## Computed formation energy, lattice parameter a, density and band gap of crystals with the zinc-blende structure

The values below were calculated, not measured. They cover formation energy, lattice parameter a, density and band gap for 6 crystals with the zinc-blende structure and were obtained with rVV10 in VASP.

| crystal | formation energy (eV/atom) | a (Å) | density (g/cm³) | band gap (eV) |
|---|---|---|---|---|
| AlSb | -0.18 | 6.263 | 4.021 | 1.0 |
| GeS | -0.11 | 6.111 | 3.047 | 0.0 |
| ZnS | -0.92 | 5.458 | 3.979 | 1.8 |
| InN | 0.03 | 5.078 | 6.536 | 0.0 |
| AlN | -1.52 | 4.414 | 3.165 | 3.4 |
| BN | -1.26 | 3.637 | 3.427 | 4.7 |

- Averaged over the 3 crystals that contain nitrogen, the band gap was 2.7 eV. For the rest it was 0.9 eV.
- A tendency showed between formation energy and band gap: as one rose, the other mostly fell.
- BN and AlN did not fit the tendency. BN had the higher formation energy, -1.26 eV/atom against -1.52 eV/atom, and still the larger band gap, 4.7 eV against 3.4 eV.